### Single layers: ionisation energy and band gap

We list 17 single layers in the table below. Each row shows the ionisation energy and band gap of one crystal. These values were computed with PBE in Quantum ESPRESSO. All structures had already been relaxed with PBE+D3(BJ). This is a different method from the one used for the values.

```
crystal      ionisation energy (eV)  band gap (eV)
YCl3                           8.35          4.997
MgBr2                          7.32          4.855
HfS2                           6.37          1.276
PtS2                           6.35          1.811
CdI2                           6.27          2.446
HfNCl                          6.16          2.236
Bi2Se3                         5.94          0.952
MoS2                           5.92          1.785
Bi2TeSe2                       5.90          1.183
HfSeS                          5.74          0.782
WS2                            5.68          1.923
PtSe2                          5.64          1.342
Bi2Te3                         5.37          1.060
BiSbTe3                        5.11          0.870
WSe2                           5.08          1.637
MnBi2Te2Se2                    5.02          0.478
Hf3Te2SeS3                     4.88          0.157
```

The table shows a tendency. The ionisation energy mostly grows with the band gap. WS2 and HfS2 form an exception. WS2 has the larger band gap of the two, with 1.923 eV against 1.276 eV. Its ionisation energy, however, is lower, with 5.68 eV against 6.37 eV. The mean ionisation energy is 5.26 eV for the 5 crystals that contain tellurium. It is 6.24 eV for all other crystals. YCl3 has the highest ionisation energy in the table, at 8.35 eV. Hf3Te2SeS3 has the lowest, at 4.88 eV.